Chlorine-doped crystals: calculated substitution energy and change in volume per atom

Below are substitution energy and change in volume per atom of 10 chlorine-doped crystals. They come from SevenNet-l3i5 calculations run in SevenNet 0.13.0.

```
crystal	crystal structure	defect	substitution energy (eV)	change in volume (%)
ZnGaTlO4	R3m	Cl-doped, cell of 28 atoms	2.091	4.013
SrCa2Cu3O6	Cmmm	Cl-doped, cell of 24 atoms	1.615	5.501
Zr2CN	P4/mmm	Cl-doped, cell of 32 atoms	0.618	2.208
SrCaRu2O6	Amm2	Cl-doped, cell of 30 atoms	2.081	3.139
TaAlPb2O6	P4/mmm	Cl-doped, cell of 30 atoms	2.667	11.701
YScO3	R32	Cl-doped, cell of 30 atoms	3.419	4.566
Zr2NbCN2	Imm2	Cl-doped, cell of 30 atoms	2.344	2.695
GdTaO4	C2/c	Cl-doped, cell of 24 atoms	4.367	6.139
Ba2SrSn3O9	P-3m1	Cl-doped, cell of 30 atoms	2.308	5.025
ThSiS	I4/mmm	Cl-doped, cell of 30 atoms	0.316	0.242
```

For the change in volume per atom, Cl-doped ThSiS marks the low end of the table and Cl-doped TaAlPb2O6 the high end. Crystals with a higher substitution energy mostly have a larger change in volume per atom as well. Cl-doped Zr2NbCN2 and Cl-doped SrCa2Cu3O6 go against the tendency. The substitution energy is higher for Cl-doped Zr2NbCN2, at 2.344 eV against 1.615 eV. Its change in volume per atom is still smaller, at 2.695 % against 5.501 %. The 7 crystals that contain oxygen have a mean change in volume per atom of 5.726 %. The others average 1.715 %.

Each defect is neutral. Its energy is given for atoms exchanged with the pure elements.